**Minimum direct gap, ionisation energy and electron affinity for a set of films that contain oxygen**

The table below lists the minimum direct gap, ionisation energy and electron affinity of 6 films that contain oxygen, all calculated with revPBE+D3(BJ) in GPAW. The crystal structures were relaxed beforehand with PBEsol.

| crystal | crystal structure | film | minimum direct gap (eV) | ionisation energy (eV) | electron affinity (eV) |
|---|---|---|---|---|---|
| Bi2SeO2(101) | I4/mmm | 3.7 Å | 1.9 | 4.676 | 3.04 |
| GaInCu2O4(10-10) | P-3m1 | 10.9 Å | 0.8 | 4.812 | 4.41 |
| MgZnO2(010) | Pmmn | 4.2 Å | 2.3 | 5.115 | 2.88 |
| Mg5Zn5Se6O4(11-20) | – | 10 Å, O at the surface | 1.9 | 5.234 | 3.35 |
| AlGaO3(10-11) | R-3 | 16.1 Å | 2.9 | 6.874 | 4.03 |
| SiGeO4(100) | P-42_1m | 8.6 Å | 3.1 | 8.262 | 5.18 |

As a rough rule in this table, the ionisation energy is higher for crystals whose minimum direct gap is larger, although not every pair follows it. The trend breaks for Bi2SeO2(101) relative to GaInCu2O4(10-10), where a larger minimum direct gap (1.9 eV rather than 0.8 eV) comes with an ionisation energy that is lower, namely 4.676 eV rather than 4.812 eV.